## Results for crystals of space group Pbcn: volume per atom and band gap

Listed below are 10 crystals of space group Pbcn together with their volume per atom and band gap. Each value is the result of a PBEsol calculation performed in VASP 6.6.1.

```
crystal  volume per atom (Å³)  band gap (eV)
Y2O3                     13.8          4.282
La2O3                    16.8          3.903
Sc2O3                    11.2          3.575
TaAlO4                   10.0          3.309
Os2Si3                   14.0          0.840
Ta2C                     13.6          0.000
VS2                      15.8          0.000
PbSe2                    29.7          0.000
Mo2C                     12.2          0.000
NbVO4                    10.6          0.000
```

The volume per atom ranges from 10.0 Å³ for TaAlO4 to 29.7 Å³ for PbSe2. The volume per atom and the band gap do not appear to be related in any systematic way here. For Y2O3 and Ta2C, the volume per atom values of 13.8 Å³ and 13.6 Å³ are nearly equal, whereas the band gap values of 4.282 eV and 0.000 eV are not. Along the series Sc2O3 11.2 Å³, Y2O3 13.8 Å³, La2O3 16.8 Å³, in which a single element is exchanged for the one below it in its group, the volume per atom becomes larger at each step.